## Computed density and formation energy for a set of crystals of space group Pmn2_1

Calculated values (PBEsol, VASP 6.6.1) of the density and formation energy are tabulated for 13 crystals of space group Pmn2_1. Mean atomic masses are taken from the formulas, not from the calculations.

```
crystal      mean atomic mass (u)  density (g/cm³)  formation energy (eV/atom)
Sn3C                           92             6.38                       0.579
CuAg2Sb                       100             9.63                       0.082
Ge7Sn                          78             5.38                       0.047
Ga4AgAu                        97             9.23                      −0.071
Mn2GeB                         48             7.45                      −0.081
In3AsP2                        80             5.06                      −0.195
AlCuTe2                        86             5.30                      −0.234
NiIrGe                        108            13.74                      −0.239
Pt4SiGe                       147            16.32                      −0.510
TiMoS5                         43             3.15                      −0.513
AlCuSe2                        62             4.80                      −0.531
AlCuS2                         39             3.53                      −0.748
Mg3Zn3Se4S2                    54             3.90                      −0.980
```

The density ranges from 3.15 g/cm³ for TiMoS5 to 16.32 g/cm³ for Pt4SiGe. Where the density is higher, the mean atomic mass is mostly higher too. An exception is Mn2GeB: its density is higher than that of In3AsP2 (7.45 g/cm³ against 5.06 g/cm³), yet its mean atomic mass is lower (48 u against 80 u). The volume per atom of In3AsP2 is 26.305 Å³, that of Mn2GeB is 10.777 Å³. Since density is the mean atomic mass divided by this volume, the greater room taken by the atoms of In3AsP2 makes it the less dense crystal, although its atoms are heavier. A steady rise in the density is found down the group in AlCuS2 3.53 g/cm³, AlCuSe2 4.80 g/cm³, AlCuTe2 5.30 g/cm³. Split by whether they contain germanium, the crystals give mean densities of 10.72 g/cm³ (4 crystals) and 5.66 g/cm³ (the rest).